### Point defects in crystals that contain calcium: calculated outward shift of the neighbours and maximum shift of a host atom

Calculations with PET-OMAD-S in UPET give the outward shift of the neighbours and maximum shift of a host atom listed below for 8 point defects in crystals that contain calcium.

| crystal | crystal structure | defect | mean outward shift of neighbours (Å) | max. shift of a host atom (Å) |
|---|---|---|---|---|
| CaMg2 | P6_3/mmc | Mg-on-Ca antisite, cell of 36 atoms | −0.03 | 0.080 |
| RbCaLi2Se4 | I4mm | Rb vacancy, cell of 31 atoms | 0.00 | 0.042 |
| SrCa3Mg8 | P3m1 | Ca vacancy (next to 4 Ca and 12 Mg), cell of 35 atoms | 0.00 | 0.118 |
| CaHfAg2Sn4 | P4/mmm | Ag vacancy (next to 4 Ca and 8 Sn), cell of 31 atoms | 0.00 | 0.074 |
| CaGaGe | P6_3/mmc | Ge-on-Ga antisite, cell of 36 atoms | 0.06 | 0.296 |
| Ca2Pd3Ge | R-3m | Ca-on-Ge antisite, cell of 24 atoms | 0.10 | 0.120 |
| CsCaI2Br | Pmmm | I-on-Br antisite, cell of 30 atoms | 0.11 | 0.197 |
| CaAu2Ge2 | I4/mmm | Ca-on-Au antisite, cell of 25 atoms | 0.23 | 0.246 |

In most cases, the crystals with a larger maximum shift of a host atom are also those with a larger outward shift of the neighbours. The tendency does not hold for every pair. For the Mg-on-Ca antisite in CaMg2, the maximum shift of a host atom is larger than for the Rb vacancy in RbCaLi2Se4 (0.080 Å and 0.042 Å), but the outward shift of the neighbours is smaller (−0.03 Å and 0.00 Å). The tendency is also not followed by the Ge-on-Ga antisite in CaGaGe relative to the I-on-Br antisite in CsCaI2Br. At 0.296 Å, the maximum shift of a host atom of the Ge-on-Ga antisite in CaGaGe is larger than that of the I-on-Br antisite in CsCaI2Br (0.197 Å), whereas the outward shift of the neighbours of the Ge-on-Ga antisite in CaGaGe, at 0.06 Å, is smaller than that of the I-on-Br antisite in CsCaI2Br, at 0.11 Å. Among the crystals listed, 3 contain germanium. Their mean outward shift of the neighbours is 0.13 Å, compared with 0.02 Å for the rest. Of all crystals listed, the Ca-on-Au antisite in CaAu2Ge2 has the largest outward shift of the neighbours (0.23 Å), while the Mg-on-Ca antisite in CaMg2 has the smallest (−0.03 Å).